Below are 9 crystals that contain zinc with their effective electron mass, minimum direct gap and effective hole mass, calculated with PBEsol using VASP 6.6.1. The structures come from an earlier relaxation with PBE.

```
crystal,structure,electron mass (mₑ),minimum direct gap (eV),hole mass (mₑ)
MgZnCdTe3,P3m1,0.09,0.89,0.2
MgZn2Se3,P3m1,0.11,1.31,0.3
CdZnS2,P3m1,0.13,1.18,0.4
MgZnO2,P3m1,0.26,1.31,0.9
ZnCdSn2O4,Cm,0.30,1.16,0.9
Zn3As2O8,C2/c,0.35,2.21,5.0
MgZnSi2O6,R3,0.36,4.36,2.4
Sc3Zn2GaO8,Cm,0.38,2.55,1.2
CaZnPt3O8,R3m,1.24,1.36,3.6
```

MgZnSi2O6 has the largest minimum direct gap in the table, at 4.36 eV. MgZnCdTe3 has the smallest minimum direct gap, at 0.89 eV. The minimum direct gap mostly goes up with the effective hole mass. The tendency does not hold for ZnCdSn2O4 and MgZn2Se3. With 0.9 mₑ, ZnCdSn2O4 has a larger effective hole mass than MgZn2Se3 (0.3 mₑ), while its minimum direct gap, 1.16 eV, is smaller than that of MgZn2Se3 (1.31 eV). Crystals that contain cadmium (3 of them) average 1.08 eV in minimum direct gap, against 2.18 eV for the remainder.